# Comparing elastic constant C44, elastic constant C13, maximum zone-centre phonon frequency without LO shift and elastic constant C11 in crystals that contain nickel

Each row of the table is one of 10 crystals that contain nickel, and the columns give the elastic constant C44, elastic constant C13, maximum zone-centre phonon frequency without LO shift and elastic constant C11. These numbers were not measured but calculated, with MACE-MPA-0 in MACE.

```
crystal     structure  C44 (GPa)  C13 (GPa)  max. phonon at Γ, no LO shift (cm⁻¹)  C11 (GPa)
Al2CoNi          P4mm     104.31        108                                313.72      137.9
TaAl2Ni         I-4m2      55.74        116                                340.89      204.7
Co2Ni2SiGe      P-6m2      55.44        118                                349.15      309.4
Fe2NiRu        P4/mmm     120.91        142                                207.82      199.8
NiCu2Pt        I4/mmm      89.85        144                                216.38      208.8
CoNiRu2         P-6m2     114.01        146                                219.61      427.8
Ni2IrSi6       I4/mmm      54.01        152                                339.80      231.2
MnFeNi3Pt3      P-4m2     114.46        166                                241.68      287.6
NiIrRu2          P3m1     121.00        167                                225.22      560.7
Co4NiRu5       P4/mmm     168.87        247                                211.50      198.9
```

As a rule, crystals with a higher elastic constant C44 have a lower maximum zone-centre phonon frequency without LO shift, though the rule does not hold in every case. MnFeNi3Pt3 does not follow this pattern. Its elastic constant C44 of 114.46 GPa is higher than the 89.85 GPa of NiCu2Pt, yet its maximum zone-centre phonon frequency without LO shift, 241.68 cm⁻¹, is higher than that of NiCu2Pt (216.38 cm⁻¹). If we pick out the 4 crystals that contain ruthenium, their mean maximum zone-centre phonon frequency without LO shift comes to 216.04 cm⁻¹. The others have a mean maximum zone-centre phonon frequency without LO shift of 300.27 cm⁻¹. The crystal with the highest maximum zone-centre phonon frequency without LO shift is Co2Ni2SiGe (349.15 cm⁻¹), and the one with the lowest maximum zone-centre phonon frequency without LO shift is Fe2NiRu (207.82 cm⁻¹).